We calculated the surface energy and mean nearest-neighbour distance of 14 films with (10-10) faces with PET-OMat-S, using UPET. The results are collected in the table.

```
crystal          crystal structure    film  surface energy (J/m²)  mean nearest-neighbour distance (Å)
SrAs(10-10)                  P-62m   7.1 Å                  0.706                               2.8087
Zn(10-10)                      hcp  11.4 Å                  0.537                               2.7113
Ir(10-10)                      hcp   9.5 Å                  2.181                               2.6814
CdS(10-10)                wurtzite  14.5 Å                  0.319                               2.5248
CaAs(10-10)                  P-62m  18.0 Å                  0.801                               2.7932
Na3P(10-10)               P6_3/mmc   8.5 Å                  0.653                               2.7044
CoTe(10-10)              NiAs type   6.7 Å                  0.480                               2.5434
InP(10-10)               NiAs type   6.7 Å                  0.475                               2.7497
ZnHgS2(10-10)               P6_3mc   6.8 Å                  0.241                               2.3466
BaZnO2(10-10)               P3_121   6.8 Å                  0.738                               2.0819
Mg2CdO3(10-10)               P-3m1   8.1 Å                  2.159                               2.0172
ZnSe(10-10)               wurtzite   3.5 Å                  0.217                               2.4042
Nb2Al3Ni(10-10)           P6_3/mmc   4.4 Å                  1.909                               2.5392
LuF3(10-10)                  P-3m1   6.7 Å                  0.309                               2.1546
```

Sorting the crystals by mean nearest-neighbour distance does not bring the surface energy into any recognisable order. Zn(10-10) and Ir(10-10) have nearly the same mean nearest-neighbour distance (2.7113 Å and 2.6814 Å) but clearly different surface energy (0.537 J/m² and 2.181 J/m²).